### Calculated Fermi velocity, volume per atom and density of states near the Fermi level for crystals of the Cu3Au type

Calculated with PBE in Quantum ESPRESSO, the Fermi velocity, volume per atom and density of states near the Fermi level of 9 crystals of the Cu3Au type are collected in the table below.

```
crystal  mean Fermi velocity (×10⁵ m/s)  volume per atom (Å³)  DOS within 0.2 eV of the Fermi level (states/eV per atom)
CoW3                                4.5                  14.8                                                       1.14
Pt3Pb                               2.9                  17.6                                                       0.29
TiZn3                               3.6                  15.1                                                       0.80
NbCo3                               2.6                  12.0                                                       0.96
HfIr3                               4.8                  15.6                                                       0.72
Al3Ni                               7.2                  14.2                                                       0.47
MgAu3                              10.6                  17.8                                                       0.32
Ru3W                                4.8                  14.3                                                       0.91
GaAu3                               8.8                  17.7                                                       0.39
```

As the volume per atom increases, the density of states near the Fermi level mostly decreases. The tendency fails for CoW3 and Al3Ni. Although CoW3 has the larger volume per atom, 14.8 Å³ against 14.2 Å³, its density of states near the Fermi level of 1.14 states/eV per atom is higher than the 0.47 states/eV per atom of Al3Ni. The volume per atom ranges from 12.0 Å³ for NbCo3 to 17.8 Å³ for MgAu3. With almost equal volumes per atom of 14.2 Å³ and 14.3 Å³, the crystals Al3Ni and Ru3W still differ in density of states near the Fermi level, at 0.47 states/eV per atom and 0.91 states/eV per atom.